We calculated the mean nearest-neighbour distance and elastic constant C44 of 16 crystals of space group P-42m with MACE-MPA-0 in MACE. The table collects the results.

```
crystal     mean nearest-neighbour distance (Å)  C44 (GPa)
Si6SnC                                   2.1507      32.36
AlGaIn2N4                                1.9902      85.03
Si6SnPb                                  2.4634      31.23
AlGaIn2P4                                2.4493      49.49
ScAl2GaN4                                1.9498     119.01
AlGaIn2As4                               2.5450      38.00
CaBe6CdS8                                2.2232      17.62
AlGaIn2Sb4                               2.7361      28.60
Ga2FeTe4                                 2.6431      24.97
Sc2Ga5InN8                               2.0070      76.86
AlGaB2N4                                 1.7075     170.23
Si14GePb                                 2.3981      49.53
Si6GeSn                                  2.4232      45.12
AlGaB2As4                                2.2363      47.85
ScIn6BN8                                 1.9868      64.25
Si14GeC                                  2.2455      60.14
```

A higher elastic constant C44 mostly goes with a smaller mean nearest-neighbour distance. Against this tendency, AlGaIn2P4 has a higher elastic constant C44 than CaBe6CdS8 (49.49 GPa and 17.62 GPa) and still a larger mean nearest-neighbour distance (2.4493 Å and 2.2232 Å). Likewise, Si14GePb has a higher elastic constant C44 than Si6SnC (49.53 GPa vs. 32.36 GPa) but a larger mean nearest-neighbour distance (2.3981 Å vs. 2.1507 Å). In the table, the largest mean nearest-neighbour distance belongs to AlGaIn2Sb4 (2.7361 Å) and the smallest mean nearest-neighbour distance to AlGaB2N4 (1.7075 Å).